Calculated Poisson's ratio, refractive index and bulk modulus of crystals that contain fluorine

Each row of the table is one of 8 crystals that contain fluorine. The Poisson's ratio, refractive index and bulk modulus are given for each. The calculations used PBE+D3(BJ) and were run in the unnamed plane-wave code.

| crystal | structure | Poisson's ratio | long-wavelength refractive index | bulk modulus (GPa) |
|---|---|---|---|---|
| TaF5 | I4/m | 0.20 | 1.5 | 21.3 |
| PF5 | I4/m | 0.26 | 1.4 | 15.8 |
| AsF5 | I4/m | 0.24 | 1.4 | 16.1 |
| BiF5 | I4/m | 0.21 | 1.6 | 18.4 |
| BiAsF10 | P4/m | 0.22 | 1.5 | 16.9 |
| LiAsF4 | C2/m | 0.26 | 1.7 | 23.6 |
| Sc2Br3F3 | R3 | 0.34 | 1.8 | 21.6 |
| NbF5 | I4/m | 0.20 | 1.5 | 20.3 |

Now compare refractive index and bulk modulus. Crystals with a higher refractive index mostly have a higher bulk modulus as well. This is a tendency, not a strict rule. Not every pair follows the trend. For BiF5 the refractive index is 1.6 and the bulk modulus is 18.4 GPa. For TaF5 they are 1.5 and 21.3 GPa. So BiF5 has the higher refractive index, but its bulk modulus is lower.